The following 14 crystals of space group I4/mmm were calculated with N12 in VASP, and the table reports their density and volume per atom.

```
crystal   density (g/cm³)  volume per atom (Å³)
Sb2SeO2             7.198                 16.36
SrMnBi2             8.381                 27.76
HfCo2Si2            9.023                 12.98
InNi2Cu             9.529                 12.88
Bi2SeO2             9.605                 18.29
Nb2Mo3              9.683                 16.25
Cu3Pd               9.884                 12.48
InCuPd2            10.692                 15.19
Ni8W               11.062                 10.90
TiPd7              11.169                 14.73
NbPd7              11.596                 15.00
Ta2Mo3             13.315                 16.21
W2Mo3              13.982                 15.57
Au3Pd              17.403                 16.63
```

The largest volume per atom in the table belongs to SrMnBi2 (27.76 Å³), and the smallest to Ni8W (10.90 Å³). Within this table, knowing the density of a crystal gives little indication of its volume per atom. The density of a crystal equals its mean atomic mass divided by its volume per atom. With the mass in u and the volume in Å³, multiplying the quotient by 1.6605 gives the density in g/cm³.